Computed maximum atomic spin moment and gap between filled and empty levels for a set of vanadium-doped crystals

This table gives calculated maximum atomic spin moment and gap between filled and empty levels for 12 vanadium-doped crystals. The method is r2SCAN, and the program is VASP.

\begin{tabular}{lrrrr}
\hline
crystal & crystal structure & defect & max. spin moment of an atom (μB) & gap between filled and empty levels (eV) \\
\hline
Zr2HfTiO8 & I-42m & V-doped, cell of 60 atoms & 1.080 & 1.32 \\
GaP & zinc blende & V-doped, cell of 54 atoms & 1.833 & 1.13 \\
PbTe & rock salt & V-doped, cell of 32 atoms & 2.681 & 0.75 \\
HfTi3O8 & Immm & V-doped, cell of 36 atoms & 0.958 & 0.43 \\
HfSiO4 & I4\_1/amd & V-doped, cell of 48 atoms & 0.926 & 0.40 \\
Ti2GaPt2Sb & I-42d & V-doped, cell of 24 atoms & 1.584 & 0.32 \\
SrWO4 & I4\_1/a & V-doped, cell of 24 atoms & 0.222 & 0.08 \\
Ba2HfTiO6 & Fm-3m & V-doped, cell of 40 atoms & 0.980 & 0.00 \\
WS3 & ReO3 type & V-doped, cell of 32 atoms & 0.087 & 0.00 \\
WPbO4 & P2\_13 & V-doped, cell of 24 atoms & 0.349 & 0.00 \\
Hf2Si3C5 & R3m & V-doped, cell of 30 atoms & 0.572 & 0.00 \\
CaMoO4 & I4\_1/a & V-doped, cell of 48 atoms & 0.199 & 0.00 \\
\hline
\end{tabular}

Averaged over the 3 crystals that contain tungsten, the gap between filled and empty levels is 0.03 eV. For the remaining crystals it is 0.48 eV. There is a tendency for the maximum atomic spin moment to be larger in crystals whose gap between filled and empty levels is larger. The tendency does not hold for V-doped SrWO4 and V-doped Ba2HfTiO6. The gap between filled and empty levels of V-doped SrWO4 is larger (0.08 eV against 0.00 eV), but its maximum atomic spin moment is smaller (0.222 μB against 0.980 μB).